The table lists the maximum gap near the Fermi level, change in volume per atom and distance to the site's neighbours of 16 point defects in crystals that contain aluminium, calculated with PBE in Quantum ESPRESSO 7.5.

```
crystal     crystal structure                                         defect  max. gap near the Fermi level (eV)  change in volume (%)  mean distance to neighbours (Å)
AlInS3                    R-3                                         25% Cd                                 1.3                 0.275                            2.717
Al2CS                     R3m                     Br-doped, cell of 28 atoms                                 0.8                 1.539                            2.623
AlGa4As4P                 R3m                     Sb-doped, cell of 30 atoms                                 0.3                 1.560                            2.614
AlInSbP                   R3m                      S-doped, cell of 28 atoms                                 0.4                -1.134                            2.592
AlGaInP3                 P3m1                      S-doped, cell of 24 atoms                                 1.1                 0.597                            2.569
AlInP2                    R3m                     Sn-doped, cell of 52 atoms                                 1.3                 0.326                            2.556
Al4As3P                 P-43m                     Zn-doped, cell of 32 atoms                                 1.3                -0.076                            2.454
AlP               zinc blende                     Zn-doped, cell of 54 atoms                                 1.6                -0.055                            2.387
AlN                  P6_3/mmc                      S-doped, cell of 32 atoms                                 1.9                 5.335                            2.297
YSc2AlN4                 C2/m  25% Zr, +1% biaxial strain in the (100) plane                                 0.4                 0.229                            2.273
Mg2AlGa3O8                 Cm                                        12.5% F                                 1.8                 6.181                            2.189
AlGa3O6                    Cm                                       16.7% Sn                                 1.8                 6.209                            2.157
ScAlGa2O6                  R3                     Zr-doped, cell of 40 atoms                                 3.6                 2.008                            2.126
Al2O3                    C2/m                     Zr-doped, cell of 30 atoms                                 3.6                 3.248                            2.052
Al3InN4                  P3m1                     Zn-doped, cell of 32 atoms                                 1.6                -2.087                            2.016
Al3GaO6                    R3                                       16.7% Si                                 3.2                 1.652                            1.833
```

The 5 crystals that contain oxygen have a mean maximum gap near the Fermi level of 2.8 eV. The others average 1.1 eV. Where the maximum gap near the Fermi level is larger, the distance to the site's neighbours is usually smaller. AlInS3 with 25% Cd runs against this: its maximum gap near the Fermi level is larger than that of YSc2AlN4 with 25% Zr (1.3 eV against 0.4 eV), yet its distance to the site's neighbours is larger (2.717 Å against 2.273 Å). Likewise, S-doped AlN does not follow the tendency relative to Zn-doped Al3InN4. Its maximum gap near the Fermi level is larger (1.9 eV against 1.6 eV), and its distance to the site's neighbours is nevertheless larger (2.297 Å against 2.016 Å).